The table lists the ionisation energy and minimum direct gap of 8 films that contain selenium. All values were calculated with PBE in GPAW 26.7.0. All structures had first been relaxed with r2SCAN.

| crystal | crystal structure | film | ionisation energy (eV) | minimum direct gap (eV) |
|---|---|---|---|---|
| Zn2BeSeS2(010) | Imm2 | 16.7 Å | 5.8 | 2.64 |
| MgHgTeSe(11-20) | R3m | 8.9 Å | 5.5 | 1.48 |
| Pb2SeS(100) | P4/nmm | 8.6 Å | 4.5 | 1.21 |
| GeSnSeS(11-20) | R3m | 8.0 Å | 4.6 | 1.18 |
| SnPbTeSe(100) | P4/nmm | 6.6 Å | 4.3 | 0.62 |
| SnSe(001) | rock salt | 12.0 Å | 4.1 | 0.70 |
| MgCd2Te2Se(010) | Cm | 6.7 Å | 5.5 | 1.84 |
| TlSe(101) | I4/mcm | 5.4 Å | 5.2 | 0.94 |

For Zn2BeSeS2(010), the minimum direct gap is 2.64 eV. No other crystal here reaches that. At the other end stands SnPbTeSe(100), with 0.62 eV. The minimum direct gap tends to follow the ionisation energy. It is mostly larger where the ionisation energy is higher. TlSe(101) and Pb2SeS(100) break the tendency. With 5.2 eV, the ionisation energy of TlSe(101) is higher than the 4.5 eV of Pb2SeS(100). Its minimum direct gap, 0.94 eV, is smaller than the 1.21 eV of Pb2SeS(100). The crystals that contain tin number 3. They have a mean minimum direct gap of 0.83 eV. For the rest it is 1.62 eV.